**Summary of band gaps across crystals of space group Imm2**

The table lists band gaps for 8 crystals of space group Imm2, calculated with vdW-DF2 in SIESTA. The crystal structures had been relaxed with PBE+D3(BJ) before these calculations. Mean atomic mass comes from the formula alone, not from the calculations.

| crystal | band gap (eV) | mean atomic mass (u) |
|---|---|---|
| AlB7N8 | 3.16 | 13 |
| SiSb2O5 | 0.63 | 44 |
| InB7N8 | 0.52 | 19 |
| ScB7N8 | 0.00 | 15 |
| MoSeS | 0.74 | 69 |
| Mo2TeSe3 | 0.72 | 93 |
| Sb2CO5 | 1.15 | 42 |
| GeSb2O5 | 0.28 | 50 |

No clear link between the band gap and the mean atomic mass is visible here. The band gap is largest for AlB7N8 and smallest for ScB7N8, at 3.16 eV and 0.00 eV.